### Density, shear modulus, transverse speed of sound and band gap for crystals that contain oxygen

This table holds density, shear modulus, transverse speed of sound and band gap of 19 crystals that contain oxygen, all worked out by calculation in the unnamed plane-wave code with r2SCAN+rVV10.

| crystal | density (g/cm³) | shear modulus (GPa) | transverse speed of sound (km/s) | band gap (eV) |
|---|---|---|---|---|
| SrO2 (I4/mmm) | 4.83 | 51.75 | 3.274 | 3.41 |
| Ca4P2O (I4/mmm) | 2.64 | 49.64 | 4.337 | 1.58 |
| CsAgO (I4/mmm) | 5.42 | 9.77 | 1.342 | 1.80 |
| AlInO3 (cubic perovskite) | 6.45 | 106.15 | 4.058 | 0.00 |
| Be3CdO4 (I-42m) | 4.87 | 83.44 | 4.138 | 3.64 |
| Ca2SnO4 (Pbam) | 4.84 | 72.64 | 3.876 | 3.51 |
| In2Ag3BiO6 (C2/m) | 7.59 | 25.66 | 1.838 | 2.14 |
| PbSb2O6 (R3) | 6.99 | 38.81 | 2.356 | 1.71 |
| Y2Si2O7 (P2_1/c) | 4.08 | 65.55 | 4.008 | 5.56 |
| CsAuO (I4/mmm) | 7.35 | 11.19 | 1.234 | 1.55 |
| Ca4Bi2O (I4/mmm) | 5.40 | 34.82 | 2.538 | 1.15 |
| ZnO (zinc blende) | 5.78 | 39.20 | 2.604 | 1.08 |
| PbSeO3 (P2_1/m) | 7.14 | 22.20 | 1.763 | 3.47 |
| AgAu3O2 (R-3m) | 11.59 | 6.57 | 0.753 | 1.12 |
| In2O3 (R-3) | 6.92 | 65.51 | 3.076 | 1.80 |
| ZnO (wurtzite) | 5.77 | 40.16 | 2.638 | 1.19 |
| Cs4Ag3AuO4 (Fmm2) | 5.90 | 10.13 | 1.310 | 1.72 |
| Be3CoO4 (I-42m) | 3.94 | 107.22 | 5.215 | 1.69 |
| WMo2O9 (Cmmm) | 4.85 | 115.44 | 4.878 | 0.26 |

Of the crystals listed, WMo2O9 has the highest shear modulus (115.44 GPa). The lowest belongs to AgAu3O2 (6.57 GPa). Crystals with a higher transverse speed of sound mostly have a higher shear modulus as well. Ca4P2O goes against this. Its transverse speed of sound is higher than that of Ca2SnO4 (4.337 km/s against 3.876 km/s), yet its shear modulus is lower (49.64 GPa against 72.64 GPa).